For each of 9 point defects in crystals that contain cobalt, the table gives the maximum shift of a host atom, outward shift of the neighbours and defect formation energy as calculated with r2SCAN in the unnamed code.

```
crystal     crystal structure                                                             defect  max. shift of a host atom (Å)  mean outward shift of neighbours (Å)  defect formation energy (eV)
Ti2CoNiSi8               Cmmm                                Si-on-Ti antisite, cell of 24 atoms                            0.0                                  0.00                         3.938
FeCoNi2B4                  Pm                  Fe-on-Ni antisite (site 2 of 2), cell of 32 atoms                            0.0                                 −0.03                         0.182
CoNi3Si8                 R-3m                         Si vacancy (site 2 of 4), cell of 35 atoms                            0.1                                  0.05                         1.058
Al4CoCu2Ir               Cmm2                                Ir-on-Cu antisite, cell of 32 atoms                            0.1                                  0.02                        −0.453
Co7RuSi8                   R3                         Co vacancy (site 2 of 3), cell of 31 atoms                            0.1                                 −0.03                         1.187
TiVCo2Si2              Pmn2_1                  Si-on-Co antisite (site 2 of 2), cell of 24 atoms                            0.2                                  0.12                         0.620
CoCuSn2                 P-3m1                                Sn-on-Cu antisite, cell of 36 atoms                            0.2                                  0.13                         0.659
Co2SiGe                  P2_1  Si-on-Co antisite (next to 6 Co, 3 Ge and 4 Si), cell of 32 atoms                            0.2                                  0.01                         3.280
CoTe2                    Pnnm                                       Te vacancy, cell of 23 atoms                            0.3                                  0.23                         1.204
```

The defect formation energy does not follow the maximum shift of a host atom in any clear way here. I split the table into the 5 crystals that contain silicon and the others. The mean defect formation energy is 2.017 eV in the first group and 0.398 eV in the second. At the top of the defect formation energy range is the Si-on-Ti antisite in Ti2CoNiSi8 with 3.938 eV, and at the bottom is the Ir-on-Cu antisite in Al4CoCu2Ir with −0.453 eV.

The defects carry no charge, and each energy is for exchange of atoms with the pure elements.